## Results for crystals of space group C2/m: density and volume per atom

This table collects calculated density and volume per atom for 9 crystals of space group C2/m, obtained with PW91 in VASP. The column for mean atomic mass is derived from the formula alone.

| crystal | mean atomic mass (u) | density (g/cm³) | volume per atom (Å³) |
|---|---|---|---|
| S | 32.1 | 2.847 | 18.70 |
| In2Ag3Sn2 | 113.0 | 8.182 | 22.92 |
| Te | 127.6 | 6.413 | 33.04 |
| TaAs2 | 110.3 | 9.933 | 18.43 |
| CdPb5Te6 | 159.5 | 7.744 | 34.20 |
| NaAuBr3 | 91.9 | 4.772 | 31.99 |
| Nb2O5 | 38.0 | 4.293 | 14.69 |
| Se | 79.0 | 5.641 | 23.24 |
| Sc2Al2InN5 | 32.9 | 5.136 | 10.63 |

- In this table, density and mean atomic mass tend to rise together.
- Against this tendency, TaAs2 combines a higher density than Te (9.933 g/cm³ against 6.413 g/cm³) with a mean atomic mass that is lower (110.3 u against 127.6 u).
- Te is less dense than TaAs2 even though its atoms are heavier. The reason is the volume per atom: 33.04 Å³ for Te against 18.43 Å³ for TaAs2. Density is mean atomic mass divided by volume per atom, so the extra volume outweighs the extra mass.

PW91 usually gives volumes slightly larger than measured, and so densities slightly too low.